**Crystals that contain indium: density, formation energy and mean nearest-neighbour distance**

PBEsol calculations in VASP give the density, formation energy and mean nearest-neighbour distance of the 9 crystals that contain indium listed here. The mean atomic mass needs no calculation beyond the formula. Not all of these crystals need be makeable, and calculations of this kind cannot tell. Some exist only on paper.

| crystal | mean atomic mass (u) | density (g/cm³) | formation energy (eV/atom) | mean nearest-neighbour distance (Å) |
|---|---|---|---|---|
| Ga3In4Sb4As3 (Cm) | 99 | 5.611 | −0.134 | 2.596 |
| GaIn4Sb3N2 (Imm2) | 92 | 6.383 | 0.076 | 2.301 |
| In2CdSnAsP3 (Cm) | 79 | 5.032 | −0.141 | 2.542 |
| GaInAsN (Pc) | 68 | 6.039 | 0.009 | 2.142 |
| Al3Ga4InAs8 (R3m) | 67 | 4.757 | −0.332 | 2.465 |
| GaIn3AsN3 (Cm) | 66 | 6.463 | 0.050 | 2.142 |
| Al3GaInAs5 (Cm) | 64 | 4.460 | −0.354 | 2.470 |
| YAlInP3 (I4mm) | 54 | 4.548 | −0.562 | 2.577 |
| Al2Ga3InN6 (P1) | 38 | 5.480 | −0.796 | 1.924 |

The highest density in the table belongs to GaIn3AsN3, 6.463 g/cm³, the lowest to Al3GaInAs5, 4.460 g/cm³. As a rule, where the formation energy is higher, the density is higher too. Exceptions exist. For Al3Ga4InAs8, the formation energy is −0.332 eV/atom and the density 4.757 g/cm³, for Al2Ga3InN6 they are −0.796 eV/atom and 5.480 g/cm³, so the formation energy of Al3Ga4InAs8 is higher while its density is lower. For the 4 crystals that contain nitrogen, the mean density is 6.091 g/cm³. For the rest it is 4.882 g/cm³.